### Summary of mean nearest-neighbour distance and density in crystals of space group R32

Using SIESTA with PBE, we computed mean nearest-neighbour distance and density for 17 crystals of space group R32. The values follow. Only the mean atomic mass is not a calculated quantity, as it is set by the formula.

| crystal | mean nearest-neighbour distance (Å) | mean atomic mass (u) | density (g/cm³) |
|---|---|---|---|
| Ta3Nb3Pb2 | 2.769 | 154.50 | 13.12 |
| Ta3Nb3Sn2 | 2.743 | 132.37 | 11.60 |
| Ta3Nb3Ge2 | 2.666 | 120.85 | 11.55 |
| Ta3Nb3Si2 | 2.638 | 109.72 | 10.82 |
| Ni6BiSb5 | 2.596 | 97.49 | 8.89 |
| Ti3Al2W3 | 2.585 | 93.64 | 9.69 |
| Ta3P2C | 2.434 | 102.80 | 11.70 |
| CdPbO3 | 2.240 | 73.52 | 8.22 |
| LaSn2PbO6 | 2.236 | 67.95 | 7.48 |
| HfHgO3 | 2.108 | 85.42 | 9.25 |
| Ta2InCuO6 | 2.100 | 63.63 | 8.44 |
| KLiNb2O6 | 2.099 | 32.78 | 4.39 |
| MgSnO3 | 2.085 | 38.20 | 5.30 |
| HfZnO3 | 2.034 | 58.37 | 8.08 |
| LaYAl2O6 | 2.005 | 37.78 | 5.80 |
| AlGaO3 | 1.921 | 28.94 | 5.04 |
| Ca2SiCO6 | 1.627 | 21.62 | 2.66 |

The highest density belongs to Ta3Nb3Pb2 (13.12 g/cm³), the lowest to Ca2SiCO6 (2.66 g/cm³). Broadly, a crystal with a higher mean atomic mass also has a higher density.

This does not hold for Ta3Nb3Ge2 and Ta3P2C. Although Ta3Nb3Ge2 has the higher mean atomic mass (120.85 u against 102.80 u), its density of 11.55 g/cm³ is lower than the 11.70 g/cm³ of Ta3P2C. Dividing the mean atomic mass (u) by the volume per atom (Å³) and multiplying by 1.6605 gives the density in g/cm³. Calculations of this kind do not show whether all of these crystals can be made, and some exist only on paper.